## Net spin moment per atom outside the frozen 4f shells, formation energy and volume per atom across a set of crystals that contain manganese

Calculated with PBE in VASP, the net spin moment per atom outside the frozen 4f shells, formation energy and volume per atom of 13 crystals that contain manganese are collected in the table below. The column of mean atomic mass needs no calculation, since it follows from the formula.

| crystal | structure | net moment per atom, without frozen 4f (μB) | formation energy (eV/atom) | volume per atom (Å³) | mean atomic mass (u) |
|---|---|---|---|---|---|
| Tm3Mn4Ge4 | Immm | 0.92 | −0.464 | 17.55 | 92.5 |
| Ho2Mn12GaGe11 | P6mm | 0.89 | −0.297 | 14.51 | 71.5 |
| HoMn4Al6Fe2 | Immm | 0.74 | −0.288 | 14.35 | 50.6 |
| DyMn9Ge2 | I4_1/amd | 0.69 | −0.026 | 13.08 | 66.9 |
| Sm3MnAu5 | R-3 | 0.47 | −0.680 | 22.36 | 165.7 |
| SmMnB4 | Pbam | 0.16 | −0.568 | 9.97 | 41.4 |
| HoMnGa3 | P4/mmm | 0.15 | −0.393 | 17.75 | 85.8 |
| HoMnAl3Si | Pmma | 0.01 | −0.416 | 16.85 | 54.8 |
| DyMnSi3 | Cmmm | 0.00 | −0.430 | 17.06 | 60.3 |
| HoMn4Ni8 | Fmm2 | 0.00 | −0.133 | 12.54 | 65.7 |
| Pr2MnIr5B2 | P4/mbm | 0.00 | −0.418 | 15.54 | 131.9 |
| SmDyMn8C2 | P6/mmm | 0.00 | −0.023 | 13.16 | 64.7 |
| NdMn6Ge6 | P6/mmm | 0.00 | −0.278 | 14.72 | 70.0 |

On average, the net spin moment per atom outside the frozen 4f shells is 0.62 μB for the 4 crystals that contain germanium and 0.17 μB for the rest. No clear link between the formation energy and the net spin moment per atom outside the frozen 4f shells appears among these crystals.